Listed below are the mean nearest-neighbour distance, density and transverse speed of sound of 7 crystals that contain tin, as calculated with SevenNet-0 in SevenNet.

| crystal | structure | mean nearest-neighbour distance (Å) | density (g/cm³) | transverse speed of sound (km/s) |
|---|---|---|---|---|
| Ba3NbSn2O9 | P-3m1 | 2.256 | 6.5 | 3.26 |
| SnO2 | Pbca | 2.076 | 6.3 | 3.14 |
| Li2SnF6 | P-31m | 2.022 | 4.0 | 2.89 |
| Sr2SnPbO6 | P4mm | 2.207 | 6.6 | 2.84 |
| Si3Sn6Pb | Cm | 2.615 | 5.2 | 1.59 |
| Cu2AgSn | Amm2 | 2.740 | 9.1 | 1.39 |
| Ni3Sn2Bi2 | Cm | 2.642 | 10.0 | 1.35 |

As a tendency, mean nearest-neighbour distance drops as transverse speed of sound grows. Entries with a higher transverse speed of sound generally show a smaller mean nearest-neighbour distance. For Ba3NbSn2O9 and Li2SnF6 the tendency is reversed: transverse speed of sound 3.26 km/s against 2.89 km/s, mean nearest-neighbour distance 2.256 Å against 2.022 Å, so Ba3NbSn2O9 has the higher transverse speed of sound but the larger mean nearest-neighbour distance. For the crystals that contain oxygen, 3 in number, the mean transverse speed of sound is 3.08 km/s. The rest come to 1.81 km/s. The highest transverse speed of sound in the table belongs to Ba3NbSn2O9, at 3.26 km/s, and the lowest to Ni3Sn2Bi2, at 1.35 km/s.